## Mean nearest-neighbour distance and density for a set of crystals that contain nickel

The following values of mean nearest-neighbour distance and density were calculated for 18 crystals that contain nickel with PET-OMAD-S, using UPET. The mean atomic mass is derived from the formula of each crystal and is not a calculated quantity.

| crystal | structure | mean atomic mass (u) | mean nearest-neighbour distance (Å) | density (g/cm³) |
|---|---|---|---|---|
| LiNi3H4 | Pm-3m | 23 | 1.827 | 6.370 |
| Co3NiSi8 | Pmmm | 38 | 2.292 | 5.069 |
| Ni6Si2B | P-62m | 47 | 2.212 | 7.761 |
| Ni2PdRuSi4 | Pm | 55 | 2.337 | 7.036 |
| AlNi2As | Pmn2_1 | 55 | 2.352 | 6.991 |
| HfCoNi2Si4 | Pm | 58 | 2.306 | 7.498 |
| Al4Ni3Pt | R3 | 60 | 2.423 | 7.846 |
| LiNi2Sn | Heusler | 61 | 2.562 | 7.796 |
| Ni5Ge3 | C2/c | 64 | 2.364 | 8.876 |
| Ni3Sb | P6_3/mmc | 74 | 2.549 | 9.935 |
| ZrNi | Pnma | 75 | 2.624 | 7.738 |
| NiCu2Sn | Amm2 | 76 | 2.562 | 9.532 |
| Mg2NiAgSb2 | P-4m2 | 76 | 2.646 | 6.272 |
| NiPdGe2 | P2_1/m | 78 | 2.389 | 8.882 |
| HfNi4Sn | F-43m | 89 | 2.546 | 11.154 |
| MnCoNiW | Fmmm | 89 | 2.431 | 12.879 |
| Al4NiPt3 | R3 | 94 | 2.508 | 11.241 |
| InNi2Bi | Pmn2_1 | 110 | 2.597 | 10.795 |

The highest density in the table belongs to MnCoNiW, at 12.879 g/cm³. The lowest density belongs to Co3NiSi8, at 5.069 g/cm³. In most cases, a higher mean atomic mass goes with a higher density. Mg2NiAgSb2 and Ni6Si2B run against this tendency: Mg2NiAgSb2 has the higher mean atomic mass (76 u against 47 u), yet its density is lower (6.272 g/cm³ against 7.761 g/cm³). Mg2NiAgSb2 is the less dense of the two, although its atoms are heavier than those of Ni6Si2B. The reason is the volume per atom, which is 20.24 Å³ for Mg2NiAgSb2 against 9.96 Å³ for Ni6Si2B. For the 4 crystals that contain silicon, the mean density is 6.841 g/cm³. For the remaining crystals it is 9.022 g/cm³.